# Substitution energy, maximum gap near the Fermi level, distance to the site's neighbours and change in volume per atom across cadmium-doped crystals

The table below lists 9 cadmium-doped crystals with their substitution energy, maximum gap near the Fermi level, distance to the site's neighbours and change in volume per atom, all of them calculated with PBE in VASP.

| crystal | crystal structure | defect | substitution energy (eV) | max. gap near the Fermi level (eV) | mean distance to neighbours (Å) | change in volume (%) |
|---|---|---|---|---|---|---|
| HgSe | P3_221 | Cd-doped, cell of 24 atoms | -0.59 | 0.911 | 2.639 | -2.705 |
| MgZnO2 | P3m1 | Cd-doped, cell of 32 atoms | 3.49 | 1.384 | 2.188 | 2.182 |
| Li2TaNbO6 | R3 | Cd-doped, cell of 40 atoms | 3.91 | 3.073 | 2.363 | 2.978 |
| Al2InP3 | Cmc2_1 | Cd-doped, cell of 36 atoms | 1.09 | 1.810 | 2.579 | -0.091 |
| ZnBeO2 | P3m1 | Cd-doped, cell of 36 atoms | 1.79 | 1.929 | 2.129 | 2.099 |
| Li2ZnSnSe4 | I-4 | Cd-doped, cell of 32 atoms | 0.21 | 1.468 | 2.665 | 1.580 |
| YAgO2 | P6_3/mmc | Cd-doped, +1.2% biaxial strain in the (0001) plane, cell of 32 atoms | 0.52 | 1.799 | 2.195 | 0.947 |
| YSc2N3 | C2/m | Cd-doped, cell of 24 atoms | 5.90 | 0.563 | 2.451 | 1.565 |
| Al2O3 | R3m | Cd-doped, cell of 35 atoms | 8.08 | 3.389 | 2.115 | 4.774 |

Cd-doped Li2ZnSnSe4 comes out with the largest distance to the site's neighbours in the table, 2.665 Å, while Cd-doped Al2O3 has the smallest, 2.115 Å. If you sort by distance to the site's neighbours, the changes in volume per atom tend to drop as you go, so a larger distance to the site's neighbours mostly goes with a smaller change in volume per atom.

The tendency does not hold for every pair. Cd-doped Li2TaNbO6 has the larger distance to the site's neighbours (2.363 Å against 2.129 Å for Cd-doped ZnBeO2), yet its change in volume per atom of 2.978 % is larger than that of Cd-doped ZnBeO2, at 2.099 %. Comparing Cd-doped Li2ZnSnSe4 with Cd-doped Al2InP3 gives another case that breaks the pattern, since Cd-doped Li2ZnSnSe4 has the larger distance to the site's neighbours, 2.665 Å compared with 2.579 Å, and yet its change in volume per atom of 1.580 % is larger than the -0.091 % of Cd-doped Al2InP3. Of the crystals here, 5 contain oxygen. Their mean distance to the site's neighbours is 2.198 Å, against 2.583 Å for the others. We treat the defects as neutral, and the energies refer to exchanging atoms with the pure elements.